## Calculated distance to the site's neighbours and change in volume per atom for point defects in crystals that contain oxygen

The table lists the distance to the site's neighbours and change in volume per atom of 9 point defects in crystals that contain oxygen. All values were calculated with PET-OMat-S in UPET.

```
crystal   crystal structure                                          defect  mean distance to neighbours (Å)  change in volume (%)
SnO2                 rutile  12.5% N, +3% biaxial strain in the (001) plane                            2.136                  0.88
Ba3Zr2O7             I4/mmm                                        7.14% As                            2.645                  6.65
MnSe2O6              P2_1/c                                          25% Sb                            1.960                  0.04
YAlO3                    R3                                         8.33% P                            2.576                  4.58
Na2GeO3              Cmc2_1                      Al-doped, cell of 36 atoms                            1.782                  0.01
ZrO2               I4_1/amd                      Cl-doped, cell of 30 atoms                            2.540                  2.69
Y2Si2O7                C2/m                                        16.7% Sc                            2.149                 −2.17
LaSO                   Cmce                                         12.5% N                            1.660                 −1.96
AlGaO3                 C2/m                                         8.33% N                            2.014                  1.53
```

The distance to the site's neighbours and the change in volume per atom tend to rise together. A larger distance to the site's neighbours is mostly found with a larger change in volume per atom. Against this tendency, the change in volume per atom of Y2Si2O7 with 16.7% Sc (−2.17 %) is smaller than that of MnSe2O6 with 25% Sb (0.04 %), although Y2Si2O7 with 16.7% Sc has a larger distance to the site's neighbours (2.149 Å against 1.960 Å). The change in volume per atom ranges from −2.17 % for Y2Si2O7 with 16.7% Sc to 6.65 % for Ba3Zr2O7 with 7.14% As.